Calculations with PW91 in VASP 6.6.1 supplied the band gap and effective hole mass for the 8 crystals of four elements listed here. All structures entered the calculations already relaxed, the relaxation having been done with PBE. Unlike the other columns, the mean atomic mass was not calculated but derived from each formula.

```
crystal      structure  mean atomic mass (u)  band gap (eV)  hole mass (mₑ)
Li2TaAsO6           R3                 36.57          2.696            2.30
Li2NbBiO6          R-3                 41.18          1.267            2.30
Hf2SiSnO8          P-1                 52.65          2.807            2.10
Y2TaNbO8            P1                 48.30          2.845            1.91
Ca2TiSnO6       P4/mmm                 34.27          1.847            1.47
CdPb4Te2Se3         Cm                143.33          0.621            0.29
Al2Ga2SbAs3         Cm                 67.49          0.330            0.11
Al2GaInSb4       P-4m2                 90.69          0.296            0.06
```

Separating out the 5 crystals that contain oxygen gives an average effective hole mass of 2.02 mₑ for this group and 0.15 mₑ for all others. Read row by row, the table suggests that the effective hole mass mostly follows the band gap upward. The trend fails for Y2TaNbO8 against Li2NbBiO6: Y2TaNbO8 leads in band gap (2.845 eV against 1.267 eV), but its effective hole mass is smaller (1.91 mₑ against 2.30 mₑ).